Point defects in crystals that contain germanium: distance to the site's neighbours and change in volume per atom

Entries: 14 point defects in crystals that contain germanium. For each, distance to the site's neighbours and change in volume per atom as calculated with LAK (VASP).

```
crystal      crystal structure                      defect  mean distance to neighbours (Å)  change in volume (%)
Ti3Co3SiGe2                P-6                    16.7% As                            2.550                  -0.3
SiGe                      Imm2  Bi-doped, cell of 32 atoms                            2.696                   2.6
CoNiSiGe                  Pmm2                    12.5% Cu                            2.484                   1.2
Ge3N4                   P6_3/m                    16.7% Ag                            2.103                   1.5
V3Ge                     Pm-3n                    16.7% Mo                            2.808                   2.1
Si2GeC                    P3m1                     12.5% B                            2.073                   0.3
Si5GeSn2                  P3m1  In-doped, cell of 32 atoms                            2.590                   1.5
Ge3C                     P-4m2                    16.7% Ga                            2.121                  -0.4
Si5Ge2C3                 I-4m2                     16.7% N                            1.990                  -0.2
Si3Ge                       C2                      25% Sb                            2.651                   2.9
Si2Ge2SnC                 P3m1                      25% Ga                            2.487                   1.3
WSiGe                       Cm                    16.7% Bi                            2.825                   4.9
NiPdSiGe                  Pmm2                      25% Cu                            2.695                   1.2
Si7Ge4Sn                    Cm                     14.3% P                            2.397                  -0.8
```

Range of change in volume per atom: from -0.8 % for Si7Ge4Sn with 14.3% P to 4.9 % for WSiGe with 16.7% Bi. In most rows a larger distance to the site's neighbours goes with a larger change in volume per atom. Exception: Ti3Co3SiGe2 with 16.7% As has the larger distance to the site's neighbours (2.550 Å vs 2.103 Å for Ge3N4 with 16.7% Ag), but its change in volume per atom is smaller (-0.3 % vs 1.5 %). Another exception: the distance to the site's neighbours of Si7Ge4Sn with 14.3% P is larger than that of Si2GeC with 12.5% B (2.397 Å vs. 2.073 Å), yet the change in volume per atom of Si7Ge4Sn with 14.3% P is smaller (-0.8 % vs. 0.3 %). Mean change in volume per atom: 0.2 % for the 4 crystals that contain carbon, 1.7 % for the others.